### Effective electron mass, minimum direct gap, effective hole mass and density for crystals that contain selenium

Below you will find 8 crystals that contain selenium, each with its effective electron mass, minimum direct gap, effective hole mass and density. These numbers were calculated, not measured: the method is PBE, and the program is SIESTA.

```
crystal	structure	electron mass (mₑ)	minimum direct gap (eV)	hole mass (mₑ)	density (g/cm³)
Mg3Pb2SeS4	Imm2	1.315	1.39	1.39	3.97
MgZnSe2	P-4m2	0.145	1.82	0.36	3.97
MgCd3SeS3	Pm	0.148	1.35	0.40	4.21
Mg3Te2Se	P-6m2	0.300	1.06	0.41	4.40
ZnCd2Se2S	I-4m2	0.088	0.88	0.22	4.98
Zn3Cd5Se8	Cm	0.067	0.68	0.20	5.16
ZnCd3Se4	P2_1	0.076	0.81	0.21	5.37
ZrHf2SiSe8	Cm	0.394	0.64	1.18	5.54
```

As a general tendency, the density is lower where the minimum direct gap is larger. ZnCd3Se4 and Zn3Cd5Se8 go against this. With 0.81 eV, ZnCd3Se4 has the larger minimum direct gap (for Zn3Cd5Se8 it is 0.68 eV), but the density of ZnCd3Se4, 5.37 g/cm³, is higher than that of Zn3Cd5Se8, 5.16 g/cm³. On average, the density is 4.14 g/cm³ for the 4 crystals that contain magnesium and 5.26 g/cm³ for the remaining ones.